# Band gap and electron affinity of sheets that contain tellurium

This table covers 7 sheets that contain tellurium. For each, the band gap and electron affinity were computed with PW91. PySCF was used. Relaxation of the structures was done beforehand, with PBEsol.

| crystal | band gap (eV) | electron affinity (eV) |
|---|---|---|
| CrSnTe3 | 0.24 | 4.700 |
| CrGeTe3 | 0.34 | 4.645 |
| Bi3SbTe6 | 0.88 | 4.359 |
| BiSbTe2S | 0.85 | 4.354 |
| SbAsTe2S | 0.58 | 4.189 |
| WMoTe4 | 1.19 | 3.612 |
| WMoTe2Se2 | 1.34 | 3.536 |

On the whole, the band gap is smaller in crystals whose electron affinity is larger. The trend is not without exceptions. One exception is Bi3SbTe6 compared with SbAsTe2S: Bi3SbTe6 has the larger electron affinity of the two (4.359 eV against 4.189 eV), yet its band gap is larger (0.88 eV against 0.58 eV). The band gap ranges from 0.24 eV for CrSnTe3 to 1.34 eV for WMoTe2Se2.